Crystals that contain zinc, with calculated lattice thermal conductivity at 300 K, Poisson's ratio and minimum optical phonon frequency

The table below lists lattice thermal conductivity at 300 K, Poisson's ratio and minimum optical phonon frequency for 7 crystals that contain zinc, calculated with PET-OMat-S+D3(BJ) in UPET 0.3.1.

| crystal | structure | lattice thermal conductivity at 300 K (W/(m K)) | Poisson's ratio | min. optical phonon at Γ (cm⁻¹) |
|---|---|---|---|---|
| LiZnP | half-Heusler | 12.46 | 0.17 | 248 |
| Zn3CdO4 | Pmm2 | 15.87 | 0.38 | 68 |
| Zn3CdO4 | P-4m2 | 14.90 | 0.39 | 62 |
| MgZn2Te2Se | I-4m2 | 7.06 | 0.33 | 44 |
| Zn3TeS2 | P3m1 | 7.93 | 0.31 | 40 |
| Zn2HgSe2S | Imm2 | 2.23 | 0.34 | 31 |
| Zn2HgTe2Se | I-4m2 | 1.35 | 0.32 | 24 |

As a tendency, the crystals whose minimum optical phonon frequency is higher also show a higher lattice thermal conductivity at 300 K. One departure from this concerns LiZnP and Zn3CdO4 (Pmm2). Although the minimum optical phonon frequency of LiZnP is higher, at 248 cm⁻¹ against 68 cm⁻¹, its lattice thermal conductivity at 300 K is lower, at 12.46 W/(m K) against 15.87 W/(m K). For the 3 entries that contain selenium, the mean minimum optical phonon frequency comes to 33 cm⁻¹. The rest of the table averages 104 cm⁻¹. Among these crystals the minimum optical phonon frequency is highest for LiZnP (248 cm⁻¹) and lowest for Zn2HgTe2Se (24 cm⁻¹).